**Results for crystals that contain antimony: formation energy and minimum direct gap**

This section turns to 9 crystals that contain antimony, whose formation energy and minimum direct gap were computed with WC as implemented in Quantum ESPRESSO 7.5 and are listed in the table that follows.

```
crystal	structure	formation energy (eV/atom)	minimum direct gap (eV)
CaMg2Sb2	P-3m1	-0.745	1.4
NaSbS2	C2/m	-0.692	0.2
CsK2Sb	Heusler	-0.426	1.1
NbFeSb	half-Heusler	-0.386	1.2
Al2SbAs	P3m1	-0.253	0.4
VFeSb	half-Heusler	-0.238	1.0
AlSb	zinc blende	-0.142	1.4
AlSb	wurtzite	-0.134	0.9
Ga2BSbAs2	P3m1	-0.037	0.7
```

The highest formation energy in the table is found for Ga2BSbAs2, namely −0.037 eV/atom, and the lowest for CaMg2Sb2, namely −0.745 eV/atom. For the crystals considered here, knowing the minimum direct gap says little about the formation energy, as no consistent relation between them can be seen. Averaging the formation energy separately gives −0.176 eV/atom for the 3 crystals that contain aluminium and −0.421 eV/atom for the rest of the table.